Here are the calculated shear modulus, maximum zone-centre phonon frequency without LO shift, Debye temperature and volume per atom of 9 crystals that contain phosphorus. Method: PET-OMat-S, run in UPET.

```
crystal,shear modulus (GPa),"max. phonon at Γ, no LO shift (cm⁻¹)",elastic Debye temperature (K),volume per atom (Å³)
Na3P (P6_3/mmc),14,225.5,329.13,23.6
Ba2PbP2 (Cmc2_1),14,249.4,165.55,33.1
In4Sb2PN (Pmm2),20,334.1,206.02,27.8
TaNb4P5 (Amm2),119,378.8,527.77,16.2
TaNbP2 (Pc),112,395.2,471.99,16.0
AlGa2TlP4 (Pm),40,398.4,347.04,22.5
Al2AsP (P3m1),43,403.9,447.16,22.2
TaNbMoP3 (P3m1),124,411.7,513.53,15.5
Ta3VP4 (Pmm2),120,415.3,466.69,15.3
```

A higher shear modulus tends to go with a higher Debye temperature. In4Sb2PN and Na3P break the trend. With 20 GPa, the shear modulus of In4Sb2PN is higher than the 14 GPa of Na3P. The Debye temperature of In4Sb2PN is lower, though: 206.02 K against 329.13 K. The highest Debye temperature is found for TaNb4P5 (527.77 K), the lowest Debye temperature for Ba2PbP2 (165.55 K). The 4 crystals that contain tantalum have a mean Debye temperature of 495.00 K. For the others, the mean is 298.98 K.